Table of crystals that contain sulfur with effective electron mass, formation energy and band gap

We calculate effective electron mass, formation energy and band gap for 9 crystals that contain sulfur with PBE, running VASP, and list the results below. Mean atomic mass needs no calculation. The formula fixes it.

\begin{tabular}{lrrrrr}
\hline
crystal & structure & electron mass (mₑ) & formation energy (eV/atom) & mean atomic mass (u) & band gap (eV) \\
\hline
Na2P2Te3S3 & Cm & 1.10 & -0.3430 & 58.69 & 0.991 \\
LaTlSeS & R3m & 0.83 & -1.4939 & 113.58 & 1.929 \\
Hg4PbS5 & Imm2 & 0.56 & -0.1626 & 116.99 & 0.696 \\
Sr4SeS3 & Pm-3m & 0.41 & -2.1173 & 65.70 & 2.424 \\
Rb3NaLi4S4 & P-43m & 0.35 & -0.8894 & 36.28 & 2.275 \\
Mg2Cd2HgS5 & P3m1 & 0.16 & -0.8396 & 63.43 & 0.695 \\
Hg2Pb2Se3S & Pm & 0.14 & -0.3206 & 135.57 & 0.402 \\
Zn3Be2Hg3S8 & P3m1 & 0.13 & -0.5040 & 67.03 & 0.344 \\
Cd5HgS6 & Cm & 0.09 & -0.5477 & 79.58 & 0.738 \\
\hline
\end{tabular}

The band gap is largest for Sr4SeS3 (2.424 eV) and smallest for Zn3Be2Hg3S8 (0.344 eV). We see a general tendency for a higher formation energy to go with a smaller band gap. Not every pair follows the pattern. For Na2P2Te3S3 and Mg2Cd2HgS5, the formation energies are -0.3430 eV/atom and -0.8396 eV/atom, so Na2P2Te3S3 has the higher formation energy, yet the band gaps are 0.991 eV and 0.695 eV, and the band gap of Na2P2Te3S3 is the larger one. The 5 crystals that contain mercury have a mean band gap of 0.575 eV. The others average 1.905 eV.